We calculated the mean nearest-neighbour distance, Fermi velocity and density of states near the Fermi level of 6 crystals that contain iron with RPBE. The calculations were run in VASP. The results are in the table.

| crystal | structure | mean nearest-neighbour distance (Å) | mean Fermi velocity (×10⁵ m/s) | DOS within 0.2 eV of the Fermi level (states/eV per atom) |
|---|---|---|---|---|
| FeNi2Pt | P3m1 | 2.557 | 2.566 | 1.2 |
| FeNi2Rh | P3m1 | 2.553 | 2.185 | 1.5 |
| AlFeMo | I4mm | 2.524 | 2.808 | 0.8 |
| MnFe3 | P4/mmm | 2.465 | 2.679 | 1.1 |
| FeSi | rock salt | 2.378 | 2.727 | 1.5 |
| FeSi | P6_3/mmc | 2.289 | 2.842 | 1.0 |

The largest mean nearest-neighbour distance belongs to FeNi2Pt, with 2.557 Å. The smallest mean nearest-neighbour distance belongs to FeSi (P6_3/mmc), with 2.289 Å. In most cases, a higher Fermi velocity goes with a smaller mean nearest-neighbour distance. There may be exceptions. An exception is FeNi2Pt. Its Fermi velocity is higher than that of FeNi2Rh, at 2.566 ×10⁵ m/s against 2.185 ×10⁵ m/s. Its mean nearest-neighbour distance is larger, though, at 2.557 Å against 2.553 Å.